**Table of elastic constant C33, mean nearest-neighbour distance and density for crystals of four elements**

This table covers 11 crystals of four elements. For each one it gives the elastic constant C33, mean nearest-neighbour distance and density. We calculated these with r2SCAN+rVV10, using the unnamed plane-wave code.

\begin{tabular}{lrrrr}
\hline
crystal & structure & C33 (GPa) & mean nearest-neighbour distance (Å) & density (g/cm³) \\
\hline
Al4TeSe2S & P3m1 & 31.74 & 2.4710 & 3.442 \\
InGe2SbS5 & P3m1 & 32.02 & 2.5785 & 4.519 \\
Ga3InSe3S & P3m1 & 33.22 & 2.4691 & 4.948 \\
InGe2BiS5 & P3m1 & 33.25 & 2.5968 & 5.145 \\
Pb3BPO3 & P6\_3/mmc & 53.11 & 2.0347 & 8.222 \\
Ba3BPO3 & P6\_3/mmc & 60.77 & 2.1384 & 4.726 \\
ZnHgSeS & P3m1 & 119.52 & 2.4096 & 6.541 \\
Li2MnCoP2 & P-4m2 & 123.39 & 2.3345 & 3.993 \\
ScAlIn2O6 & P-6m2 & 298.82 & 1.9965 & 5.605 \\
ScAlGa2O6 & P-6m2 & 342.71 & 1.9454 & 4.869 \\
Sr2ZrTiO6 & P4/mmm & 350.90 & 2.1425 & 5.247 \\
\hline
\end{tabular}

Crystals with a higher elastic constant C33 mostly have a smaller mean nearest-neighbour distance. This is a trend, not a strict rule. Li2MnCoP2 and Pb3BPO3 go against this trend. The elastic constant C33 of Li2MnCoP2 is higher (123.39 GPa against 53.11 GPa). But its mean nearest-neighbour distance is larger (2.3345 Å against 2.0347 Å). The same happens with InGe2BiS5 and Al4TeSe2S. InGe2BiS5 has a higher elastic constant C33 than Al4TeSe2S, 33.25 GPa compared with 31.74 GPa. Its mean nearest-neighbour distance is larger, though: 2.5968 Å compared with 2.4710 Å. Of all the crystals, Sr2ZrTiO6 has the highest elastic constant C33 (350.90 GPa). Al4TeSe2S has the lowest elastic constant C33 (31.74 GPa).